For 10 point defects in crystals that contain oxygen, the defect formation energy and maximum atomic spin moment were calculated with LDA using Quantum ESPRESSO, and the results are collected in the table.

```
crystal     crystal structure                                                                  defect  defect formation energy (eV)  max. spin moment of an atom (μB)
HfTi2VO8                 Cmmm                     O vacancy (next to 1 Hf and 2 Ti), cell of 23 atoms                           5.0                             1.139
MgZnO2                   P3m1  Zn vacancy, +1.5% biaxial strain in the (0001) plane, cell of 35 atoms                           6.1                             0.223
ZrTiPb2O6                P4mm                              O vacancy (next to 1 Ti), cell of 29 atoms                           5.5                             0.017
Sr2FeCoO6               Fm-3m                                     Co-on-Fe antisite, cell of 40 atoms                           1.6                             2.442
Ga3PO7                    R3m                                            Ga vacancy, cell of 32 atoms                          10.9                             0.435
ZnCdO2                  P-4m2                                        F interstitial, cell of 33 atoms                          -0.9                             0.199
Al3GaO6                    R3                              Al vacancy (site 3 of 3), cell of 39 atoms                          12.8                             0.323
Mg2AlGa3O8               Imm2                                            Mg vacancy, cell of 27 atoms                           9.4                             0.309
Mg3ZnO4                  R-3m                                            Zn vacancy, cell of 31 atoms                           5.7                             0.212
Ba3GeO5                I4/mcm                              Ba vacancy (8-fold site), cell of 35 atoms                           7.5                             0.414
```

In this set, the maximum atomic spin moment was largest for the Co-on-Fe antisite in Sr2FeCoO6, with 2.442 μB, and smallest for the O vacancy in ZrTiPb2O6, with 0.017 μB. Within this set, knowing the defect formation energy of a crystal said little about its maximum atomic spin moment.

Each defect was neutral, and its energy was calculated for exchange of atoms with the pure elements.